Calculated band gap, elastic constant C11, lattice parameter a and Debye temperature across crystals of space group P-4m2 that contain sulfur

Listed below are 6 crystals of space group P-4m2 that contain sulfur with their band gap, elastic constant C11, lattice parameter a and Debye temperature, all calculated with PBEsol in the unnamed plane-wave code. Usually, PBEsol gives band gaps smaller than those measured.

```
crystal    band gap (eV)  C11 (GPa)  a (Å)  elastic Debye temperature (K)
Ga3CuP2S2            0.7     157.24  3.793                         395.33
Cd6SeS5              0.9      88.87  4.151                         211.89
CuInS2               0.0     124.38  3.904                         284.55
ZnCuS2               0.0     120.03  3.667                         293.59
Al3CuP2S2            1.1     155.89  3.799                         456.35
Zn6SeS5              1.8     130.52  3.822                         339.17
```

Values of elastic constant C11 range from 88.87 GPa for Cd6SeS5 up to 157.24 GPa for Ga3CuP2S2. Crystals with a higher Debye temperature mostly have a higher elastic constant C11 as well, though not without exceptions. ZnCuS2 and CuInS2 run against this tendency: ZnCuS2 has the higher Debye temperature of the two (293.59 K against 284.55 K), yet its elastic constant C11 is lower (120.03 GPa against 124.38 GPa).